For 12 films with (110) faces that contain nickel, the table reports density of states near the Fermi level, surface energy, maximum atomic spin moment and mean nearest-neighbour distance. All entries come from PBEsol calculations run in VASP 6.6.1.

<table>
<tr><th>crystal</th><th>crystal structure</th><th>film</th><th>DOS within 0.2 eV of the Fermi level (states/eV per atom)</th><th>surface energy (J/m²)</th><th>max. spin moment of an atom (μB)</th><th>mean nearest-neighbour distance (Å)</th></tr>
<tr><td>Ni(110)</td><td>fcc</td><td>12.2 Å</td><td>1.74</td><td>2.691</td><td>0.8</td><td>2.40</td></tr>
<tr><td>NiPd(110)</td><td>P4/mmm</td><td>9.4 Å</td><td>1.68</td><td>2.098</td><td>0.9</td><td>2.54</td></tr>
<tr><td>Ni2Pt(110)</td><td>I4/mmm</td><td>9.3 Å</td><td>1.61</td><td>2.407</td><td>0.7</td><td>2.43</td></tr>
<tr><td>Fe2Ni3Ru(110)</td><td>P4/mmm</td><td>3.5 Å</td><td>1.29</td><td>2.673</td><td>2.9</td><td>2.37</td></tr>
<tr><td>Co2NiPd(110)</td><td>Pmmm</td><td>4.2 Å</td><td>1.25</td><td>2.019</td><td>1.9</td><td>2.40</td></tr>
<tr><td>CoNiCu(110)</td><td>Imm2</td><td>10.1 Å</td><td>1.13</td><td>2.067</td><td>1.7</td><td>2.41</td></tr>
<tr><td>Fe2CoNi(110)</td><td>Pmmm</td><td>6.1 Å</td><td>1.12</td><td>2.505</td><td>2.7</td><td>2.45</td></tr>
<tr><td>Fe3Ni2(110)</td><td>C2/m</td><td>3.8 Å</td><td>1.07</td><td>2.750</td><td>2.8</td><td>2.30</td></tr>
<tr><td>Fe3Ni(110)</td><td>Fm-3m</td><td>6.0 Å</td><td>1.05</td><td>2.496</td><td>2.8</td><td>2.40</td></tr>
<tr><td>FeNi(110)</td><td>P4/mmm</td><td>5.3 Å</td><td>1.03</td><td>2.743</td><td>2.9</td><td>2.44</td></tr>
<tr><td>FeCoNiPt(110)</td><td>Pmm2</td><td>6.3 Å</td><td>0.98</td><td>2.112</td><td>2.9</td><td>2.47</td></tr>
<tr><td>MnFeNiPd(110)</td><td>P4mm</td><td>3.8 Å</td><td>0.91</td><td>2.079</td><td>3.9</td><td>2.42</td></tr>
</table>

In general, a larger maximum atomic spin moment goes with a lower density of states near the Fermi level in this table. Fe2Ni3Ru(110) and Fe2CoNi(110) run against this tendency: Fe2Ni3Ru(110) has the larger maximum atomic spin moment of the two (2.9 μB against 2.7 μB), yet its density of states near the Fermi level is higher (1.29 states/eV per atom against 1.12 states/eV per atom).